On the band gaps of crystals of three elements

For 7 crystals of three elements, the table gives the band gaps as calculated with evGW@r2SCAN in VASP. Relaxation of the crystal structures had been done with r2SCAN+D3(BJ) before the present calculations. Unlike the other columns, the mean atomic mass is taken from the formula, not from the calculations.

| crystal | band gap (eV) | mean atomic mass (u) |
|---|---|---|
| H3C4S (P2_1/c) | 4.9 | 10.4 |
| H3SeC4 (P2_1/c) | 4.5 | 16.3 |
| H2C7S6 (P-1) | 3.1 | 18.6 |
| Al2TeSe (R3m) | 2.1 | 65.1 |
| Ga2TeSe (R3m) | 1.5 | 86.5 |
| In2TeSe (Cm) | 1.4 | 109.1 |
| In2TeSe (R3m) | 1.0 | 109.1 |

With 4.9 eV, H3C4S has the largest band gap of all, while the band gap of In2TeSe (R3m), 1.0 eV, is the smallest in the table. A larger band gap is, for the most part, accompanied by a lower mean atomic mass. Averaged over the 4 crystals that contain tellurium, the band gap is 1.5 eV. Over the remaining crystals it is 4.2 eV. The series Al2TeSe 2.1 eV, Ga2TeSe 1.5 eV, In2TeSe (R3m) 1.0 eV replaces one element by the next one down its group, and each replacement lowers the band gap.